## Crystals that contain magnesium: density of states near the Fermi level and Fermi velocity

Below are calculated density of states near the Fermi level and Fermi velocity for 17 crystals that contain magnesium. The values come from PBE calculations run in Elk. The structures used here come from an earlier relaxation with PBEsol. Unlike the other columns, the mean atomic mass does not come from the calculations but from the formula.

| crystal | structure | DOS within 0.2 eV of the Fermi level (states/eV per atom) | mean atomic mass (u) | mean Fermi velocity (×10⁵ m/s) |
|---|---|---|---|---|
| MgTi | R-3m | 0.8 | 36 | 2.7 |
| YMg | CsCl type | 1.2 | 57 | 2.9 |
| MgSc | CsCl type | 1.2 | 35 | 3.2 |
| YMgScOs | F-43m | 0.7 | 87 | 4.0 |
| LaYMgOs | F-43m | 0.7 | 111 | 4.3 |
| LuYMgOs | F-43m | 0.6 | 120 | 4.6 |
| Li3Mg | Fm-3m | 0.5 | 11 | 7.4 |
| MgHgTeSe | P4/mmm | 0.3 | 108 | 7.5 |
| Mg2Sb | antifluorite | 0.7 | 57 | 7.7 |
| MgSi2 | R-3m | 0.3 | 27 | 7.8 |
| MgB2 | P6/mmm | 0.2 | 15 | 8.4 |
| LiMg | CsCl type | 0.4 | 16 | 9.2 |
| Mg2Cd | antifluorite | 0.5 | 54 | 9.4 |
| Mg2CdCu | Heusler | 0.3 | 56 | 12.2 |
| MgAg | CsCl type | 0.3 | 66 | 12.7 |
| Mg2CdAu | Heusler | 0.3 | 89 | 12.8 |
| MgCdAg2 | Heusler | 0.3 | 88 | 13.8 |

Fermi velocity and density of states near the Fermi level mostly move in opposite directions in this set. Mg2Cd and MgHgTeSe do not follow this: Mg2Cd has the higher Fermi velocity (9.4 ×10⁵ m/s against 7.5 ×10⁵ m/s), but its density of states near the Fermi level is higher (0.5 states/eV per atom against 0.3 states/eV per atom). The 4 crystals that contain cadmium have a mean Fermi velocity of 12.1 ×10⁵ m/s. For the others, the mean is 6.3 ×10⁵ m/s. MgCdAg2 has the highest Fermi velocity in the table (13.8 ×10⁵ m/s), and MgTi has the lowest Fermi velocity (2.7 ×10⁵ m/s). Whether every crystal here can be synthesised is not established by the calculations, and some are purely hypothetical.